Computed minimum direct gap and maximum zone-centre phonon frequency without LO shift for a set of crystals of space group Cc

The table below lists the minimum direct gap and maximum zone-centre phonon frequency without LO shift of 10 crystals of space group Cc. All values were calculated with LDA in VASP 6.6.1.

```
crystal   minimum direct gap (eV)  max. phonon at Γ, no LO shift (cm⁻¹)
HfSiN2O                       3.6                                1016.8
Li2SO3                        4.8                                 984.5
TiSiN2O                       2.5                                 968.5
Li2SeO3                       3.9                                 792.1
Li2TeO3                       3.1                                 714.7
Ga2BP3                        1.4                                 692.4
BaSeS                         1.0                                 332.0
CaSeS                         0.7                                 326.0
SrSeS                         0.8                                 324.0
ZnCdSb3I                      1.0                                 204.7
```

Of the crystals in the table, Li2SO3 has the largest minimum direct gap, 4.8 eV, and CaSeS has the smallest, 0.7 eV. In most cases, a crystal whose maximum zone-centre phonon frequency without LO shift is higher also has a minimum direct gap that is larger. Not every crystal fits this picture. For CaSeS the maximum zone-centre phonon frequency without LO shift is 326.0 cm⁻¹, which is higher than the 204.7 cm⁻¹ of ZnCdSb3I, but for ZnCdSb3I the minimum direct gap is 1.0 eV, and that of CaSeS, 0.7 eV, is smaller. The series CaSeS 0.7 eV, SrSeS 0.8 eV, BaSeS 1.0 eV is instructive. Only one element changes, moving down a group of the periodic table, and the minimum direct gap rises at every step. Although Li2SO3 and TiSiN2O have almost equal maximum zone-centre phonon frequency without LO shift, 984.5 cm⁻¹ and 968.5 cm⁻¹, their values of minimum direct gap are clearly different, 4.8 eV and 2.5 eV. Of the crystals in the table, 5 contain oxygen. Their mean minimum direct gap is 3.6 eV, whereas the remaining crystals have a mean of 1.0 eV. A word of caution is in order. Calculations like these do not reveal whether all of these crystals can be made, and some are known only on paper.